For 11 crystals with the bcc structure, the lattice parameter a and density were calculated with PET-MAD-S 1.6 using UPET 0.3.1. The results are collected in the following table.

```
crystal,a (Å),density (g/cm³)
Re,3.094,20.89
W,3.171,19.15
Au,3.291,18.35
Cu,2.842,9.20
Cd,3.522,8.55
Sn,3.763,7.40
Ba,5.013,3.62
Al,3.191,2.76
Ca,4.407,1.56
K,5.322,0.86
Li,3.496,0.54
```

Of the crystals in the table, K has the largest lattice parameter a (5.322 Å) and Cu the smallest (2.842 Å). In most cases, a crystal with a higher density has a smaller lattice parameter a. The tendency does not hold for Ba and Li. Although the density of Ba is higher (3.62 g/cm³, compared with 0.54 g/cm³), its lattice parameter a of 5.013 Å is larger than the 3.496 Å of Li. Likewise, Cd does not follow the tendency when set beside Al. Its density is higher (8.55 g/cm³ against 2.76 g/cm³ for Al), and yet its lattice parameter a (3.522 Å) is larger than that of Al (3.191 Å).